### On the Debye temperature, Young's modulus, minimum optical phonon frequency and heat capacity at 300 K of crystals of space group Cmcm

Here I collect 10 crystals of space group Cmcm together with their Debye temperature, Young's modulus, minimum optical phonon frequency and heat capacity at 300 K. All values come from my own PBEsol calculations in VASP.

```
crystal	elastic Debye temperature (K)	Young's modulus (GPa)	min. optical phonon at Γ (cm⁻¹)	isobaric heat capacity at 300 K (J/(K·mol of atoms))
K2AuBi	116.5	19.76	18.97	25.62
KAuSe	117.8	18.37	11.30	25.14
BaPb	136.2	36.26	40.96	25.52
BaPd	158.4	39.25	64.32	25.06
SrPd	205.3	53.59	82.32	25.07
SrSn	215.8	56.26	56.04	25.27
HfSi	400.5	246.34	118.09	22.40
Si	551.2	117.17	54.93	20.11
AlWB	556.2	381.33	132.68	19.62
AlMoB	704.9	367.27	177.75	19.40
```

If I compare two crystals from the table, the one with the higher Debye temperature more often than not has the lower heat capacity at 300 K. I would point to SrSn and BaPd as a case that goes against this. Although SrSn has the higher Debye temperature (215.8 K, compared with 158.4 K), its heat capacity at 300 K (25.27 J/(K·mol of atoms)) is higher than that of BaPd (25.06 J/(K·mol of atoms)).